Listed: 6 crystals of space group C2/m, with their Poisson's ratio and lattice thermal conductivity at 300 K from PBEsol calculations in the unnamed plane-wave code.

<table>
<tr><th>crystal</th><th>Poisson's ratio</th><th>lattice thermal conductivity at 300 K (W/(m K))</th></tr>
<tr><td>SnPb3Te4</td><td>0.2417</td><td>2</td></tr>
<tr><td>Sr2Nb2O7</td><td>0.3715</td><td>3</td></tr>
<tr><td>Sc2AlIn2N5</td><td>0.2414</td><td>6</td></tr>
<tr><td>SiGePb</td><td>0.2777</td><td>8</td></tr>
<tr><td>Si3GeO8</td><td>0.2241</td><td>41</td></tr>
<tr><td>Si4Ge</td><td>0.2257</td><td>46</td></tr>
</table>

Range of the Poisson's ratio: from 0.2241 for Si3GeO8 to 0.3715 for Sr2Nb2O7. Poisson's ratio and lattice thermal conductivity at 300 K mostly run opposite: a higher Poisson's ratio usually means a lower lattice thermal conductivity at 300 K. This does not hold for Sr2Nb2O7 and SnPb3Te4. The Poisson's ratio of Sr2Nb2O7, 0.3715, exceeds the 0.2417 of SnPb3Te4, but the lattice thermal conductivity at 300 K of Sr2Nb2O7 is higher: 3 W/(m K) against 2 W/(m K).